Calculations with PBEsol in VASP gave the work function, surface energy and density of states near the Fermi level of 8 films with (111) faces, which are collected in the table.

```
crystal     crystal structure   film  work function (eV)  surface energy (J/m²)  DOS within 0.2 eV of the Fermi level (states/eV per atom)
LaH2(111)            fluorite  9.7 Å                2.68                    0.7                                                       0.22
LaIn3(111)         Cu3Au type  5.4 Å                3.46                    0.8                                                       0.54
SrBi3(111)         Cu3Au type  8.6 Å                3.65                    0.5                                                       0.62
Nb(111)                   bcc  9.4 Å                3.87                    2.7                                                       1.36
Zr3Cd(111)         Cu3Au type  7.6 Å                4.07                    1.7                                                       1.51
NiW3(111)          Cu3Au type  4.5 Å                4.79                    3.1                                                       1.13
AlNi3(111)         Cu3Au type  8.1 Å                4.91                    2.2                                                       1.02
Ru(111)                   fcc  4.4 Å                5.14                    2.6                                                       1.38
```

The data show that a higher surface energy is usually found alongside a larger work function. One departure from this concerns AlNi3(111) and Nb(111). Although the work function of AlNi3(111) is larger, at 4.91 eV against 3.87 eV, its surface energy is lower, at 2.2 J/m² against 2.7 J/m².